## Minimum direct gaps for a set of crystals of three elements

This file holds minimum direct gaps for 8 crystals of three elements. The values come from RPBE+U calculations run in VASP 6.6.1. The structures used here come from an earlier relaxation with PBEsol. Unlike the other values, the mean atomic mass does not come from the calculations. It is fixed by the formula.

| crystal | structure | mean atomic mass (u) | minimum direct gap (eV) |
|---|---|---|---|
| ZrPb3O5 | I4/mcm | 88 | 1.70 |
| TiPb3O5 | I4/mcm | 83 | 1.81 |
| LiYSe2 | R-3m | 63 | 2.70 |
| ZrHfO4 | I-4m2 | 56 | 4.40 |
| HfTiO4 | I-4m2 | 48 | 3.17 |
| ZnSnO3 | R3c | 46 | 1.78 |
| InBO3 | R-3c | 35 | 3.51 |
| TiSi2O6 | C222 | 22 | 4.63 |

Crystals with a higher mean atomic mass mostly have a smaller minimum direct gap. There are exceptions. LiYSe2 is an exception. Its mean atomic mass is higher than that of ZnSnO3 (63 u against 46 u). Yet its minimum direct gap is larger: 2.70 eV against 1.78 eV.